Calculated values of bulk modulus, mean nearest-neighbour distance and Poisson's ratio are given below for 12 crystals that contain selenium. All were obtained with r2SCAN+rVV10 using the unnamed code.

```
crystal        structure  bulk modulus (GPa)  mean nearest-neighbour distance (Å)  Poisson's ratio
Zn3Hg3TeSe3S2       P31m                59.2                                2.458           0.3543
InCuSe2            I-42d                64.8                                2.458           0.3421
GaInCu2Se4         I-42m                69.4                                2.429           0.3285
VSnSe4              C2/m                35.3                                2.568           0.3020
GeSnPb6Se8            Cm                24.5                                2.701           0.2817
MnSnSe4             C2/m                34.1                                2.548           0.2773
PbSe                C2/m                23.3                                2.803           0.2765
Bi5AsTe3Se3         P3m1                36.4                                2.979           0.2494
Mo3Te5Se              R3                38.4                                2.584           0.2460
TaCu3Se4           P-43m                41.4                                2.437           0.2410
TiSnSeS3            P3m1                37.2                                2.517           0.2340
Sn2SeS            Pmc2_1                31.7                                2.662           0.2320
```

Among the crystals listed, GaInCu2Se4 has the highest bulk modulus, at 69.4 GPa, and PbSe the lowest, at 23.3 GPa. Crystals with a larger mean nearest-neighbour distance tend to have a lower bulk modulus. An exception is formed by Bi5AsTe3Se3 and Sn2SeS: the mean nearest-neighbour distance of Bi5AsTe3Se3 (2.979 Å) is larger than that of Sn2SeS (2.662 Å), yet its bulk modulus (36.4 GPa) is higher than that of Sn2SeS (31.7 GPa).